Listed below are 20 crystals of space group C2/m together with their longitudinal speed of sound, Young's modulus and Debye temperature, as calculated in MACE at the MACE-MPA-0 level.

| crystal | longitudinal speed of sound (km/s) | Young's modulus (GPa) | elastic Debye temperature (K) |
|---|---|---|---|
| InAg7O4 | 2.530 | 4.7 | 62 |
| Co3Bi2Te2 | 2.419 | 38.4 | 152 |
| Na4PtRuSb4 | 2.816 | 29.8 | 159 |
| SnPb5Te6 | 2.931 | 51.9 | 166 |
| NaSn2BiO6 | 3.907 | 69.4 | 287 |
| Ta2Nb3As5 | 4.707 | 130.8 | 293 |
| CoCu2Ag | 4.571 | 123.8 | 317 |
| La2YCu3O6 | 5.373 | 90.9 | 329 |
| FeCo3 | 5.222 | 152.6 | 384 |
| Hf4Al6CuAu | 5.288 | 210.8 | 388 |
| Co3Pd2 | 5.376 | 205.7 | 397 |
| Co2NiPdSi8 | 6.625 | 120.6 | 411 |
| Hf2CrN3 | 5.269 | 230.8 | 415 |
| ZrHf5N6 | 5.956 | 333.8 | 468 |
| TaNb3O8 | 6.979 | 195.1 | 478 |
| Ta6C5 | 6.048 | 433.8 | 499 |
| ScGa4In3O12 | 6.521 | 185.1 | 500 |
| Ta6WC7 | 6.716 | 510.9 | 552 |
| Hf2Ti2VN5 | 6.688 | 325.9 | 568 |
| YScSi2O7 | 7.836 | 162.5 | 593 |

There is a tendency, rather than a strict rule, for a higher Young's modulus to accompany a higher Debye temperature. The trend does not hold for ZrHf5N6 and YScSi2O7. Although the Young's modulus of ZrHf5N6 is higher (333.8 GPa against 162.5 GPa), its Debye temperature of 468 K is lower than the 593 K of YScSi2O7.

Of the crystals in the table, 4 contain tantalum. Their Young's modulus averages 317.6 GPa, against 146.0 GPa for the others. For the Young's modulus, the extremes are Ta6WC7 (510.9 GPa) and InAg7O4 (4.7 GPa), the former being the highest and the latter the lowest.